The table below lists the maximum atomic spin moment and band gap of 11 crystals that contain chromium, as calculated with HSE06 in the unnamed plane-wave code. The geometries were not relaxed with the method used here but beforehand with r2SCAN. Note the difference in kind: the mean atomic mass comes from the formula, not from the calculations.

<table>
<tr><th>crystal</th><th>max. spin moment of an atom (μB)</th><th>band gap (eV)</th><th>mean atomic mass (u)</th></tr>
<tr><td>CsCrS2 (R-3m)</td><td>3.0</td><td>2.43</td><td>62</td></tr>
<tr><td>CrTe (NiAs type)</td><td>3.9</td><td>0.00</td><td>90</td></tr>
<tr><td>CrIn2TeO8 (Cmmm)</td><td>1.9</td><td>2.04</td><td>45</td></tr>
<tr><td>TiTa2CrO8 (Imm2)</td><td>2.5</td><td>1.69</td><td>49</td></tr>
<tr><td>CrIn2F4 (I4/mmm)</td><td>2.9</td><td>0.00</td><td>51</td></tr>
<tr><td>TaCrO4 (I4_1md)</td><td>2.5</td><td>3.75</td><td>49</td></tr>
<tr><td>ZnCr2S4 (spinel)</td><td>2.8</td><td>1.67</td><td>43</td></tr>
<tr><td>Cr2FeTe4 (spinel)</td><td>3.4</td><td>0.00</td><td>96</td></tr>
<tr><td>CrAg2O2 (P-3m1)</td><td>2.6</td><td>0.00</td><td>60</td></tr>
<tr><td>Cr2CdS4 (spinel)</td><td>2.9</td><td>1.98</td><td>49</td></tr>
<tr><td>Ca2Cr2O5 (Pbam)</td><td>2.3</td><td>1.72</td><td>29</td></tr>
</table>

On the whole, the mean atomic mass is higher where the maximum atomic spin moment is larger, though the tendency is not without exceptions. An exception is ZnCr2S4: its maximum atomic spin moment is larger than that of TiTa2CrO8 (2.8 μB against 2.5 μB), yet its mean atomic mass is lower (43 u against 49 u). The largest maximum atomic spin moment in the table belongs to CrTe, at 3.9 μB, and the smallest to CrIn2TeO8, at 1.9 μB.